Calculated band gaps for crystals that contain lead

Table of band gaps for 14 crystals that contain lead. The calculations were done in Quantum ESPRESSO 7.5 with WC. Before these calculations, all structures had been relaxed with r2SCAN. For the mean atomic mass, the formula is all we need, so it isn't a result of the calculations.

```
crystal           structure  band gap (eV)  mean atomic mass (u)
CaHfPb2O6              P4mm           1.00                 72.90
HgPb5S6               P-6m2           0.23                119.08
GePb5C4                Imm2           0.00                115.67
Pb3Te2Se              P-3m1           0.57                159.30
LiRePb2O6             Fm-3m           1.31                 70.35
Si2SnPbC2              Imm2           0.00                 67.68
HfSnPb2O6              P4mm           2.36                 80.76
Pb2TeS               P4/mmm           0.00                143.51
Nb3Pb                 Pm-3n           0.00                121.48
BaTi2PbO6              Amm2           2.33                 53.63
NaPbI3     cubic perovskite           1.29                122.18
NbSnPb2O6              P4mm           0.00                 72.20
Sc3PbB                Pm-3m           0.00                 70.58
Pb5Te4Se             I4/mmm           0.47                162.54
```

- Sorting by band gap leaves the mean atomic mass column without any clear trend.
- LiRePb2O6 and NaPbI3 sit side by side in band gap, at 1.31 eV and 1.29 eV, but come apart in mean atomic mass, at 70.35 u and 122.18 u.
- Splitting the table: the 5 crystals that contain oxygen average 1.40 eV in band gap, the rest 0.28 eV.